**Density and mean nearest-neighbour distance of crystals of space group P4mm: calculated values**

Using VASP 6.6.1 with PBE+D3(BJ), I calculated the density and mean nearest-neighbour distance of 10 crystals of space group P4mm, and these are the values.

| crystal | density (g/cm³) | mean nearest-neighbour distance (Å) |
|---|---|---|
| AgSbO2 | 7.4 | 2.17 |
| LiSbBr2F2 | 4.6 | 2.45 |
| Fe3Te2Se | 7.2 | 2.47 |
| AgAsO2 | 6.8 | 2.08 |
| Sr2SnPbF8 | 5.5 | 2.31 |
| Ga2SbAs | 6.4 | 2.67 |
| AuSbO2 | 9.9 | 2.18 |
| AuSbBr2F2 | 6.7 | 2.51 |
| CdPb3O4 | 8.7 | 2.31 |
| Mg3CdO4 | 4.2 | 2.03 |

I find no clear link between the density and the mean nearest-neighbour distance in this set.